Minimum direct gaps of crystals that contain tin

Calculations with HSE06 in the unnamed plane-wave code gave minimum direct gaps for 9 crystals that contain tin. The results are listed below. The structures used here come from a relaxation with rVV10. That step came first. The column for mean atomic mass is not a result of the calculations. It is taken from the formula.

<table>
<tr><th>crystal</th><th>structure</th><th>minimum direct gap (eV)</th><th>mean atomic mass (u)</th></tr>
<tr><td>GeSnTeSe</td><td>R3m</td><td>0.8</td><td>99.48</td></tr>
<tr><td>SnSe</td><td>Pnma</td><td>1.3</td><td>98.84</td></tr>
<tr><td>ZrSn3Se8</td><td>P-3m1</td><td>1.4</td><td>89.93</td></tr>
<tr><td>CdSn3O4</td><td>P4mm</td><td>2.0</td><td>66.57</td></tr>
<tr><td>SnO</td><td>wurtzite</td><td>2.0</td><td>67.35</td></tr>
<tr><td>ZnSnO2</td><td>P2_1/m</td><td>2.4</td><td>54.02</td></tr>
<tr><td>GeSnO2</td><td>Pmn2_1</td><td>2.8</td><td>55.83</td></tr>
<tr><td>GeSnO2</td><td>P4mm</td><td>2.8</td><td>55.83</td></tr>
<tr><td>HfGe3Sn2O9</td><td>P4mm</td><td>3.5</td><td>51.85</td></tr>
</table>

The minimum direct gap is largest for HfGe3Sn2O9 (3.5 eV) and smallest for GeSnTeSe (0.8 eV). A higher mean atomic mass mostly goes with a smaller minimum direct gap.

Compare GeSnO2 (Pmn2_1) and ZnSnO2. For GeSnO2 (Pmn2_1), the mean atomic mass is 55.83 u, for ZnSnO2 it is 54.02 u. So the mean atomic mass of GeSnO2 (Pmn2_1) is higher. But the minimum direct gap of GeSnO2 (Pmn2_1), 2.8 eV, is larger than that of ZnSnO2, 2.4 eV. 3 crystals contain selenium. Their mean minimum direct gap is 1.2 eV. For the others it is 2.6 eV.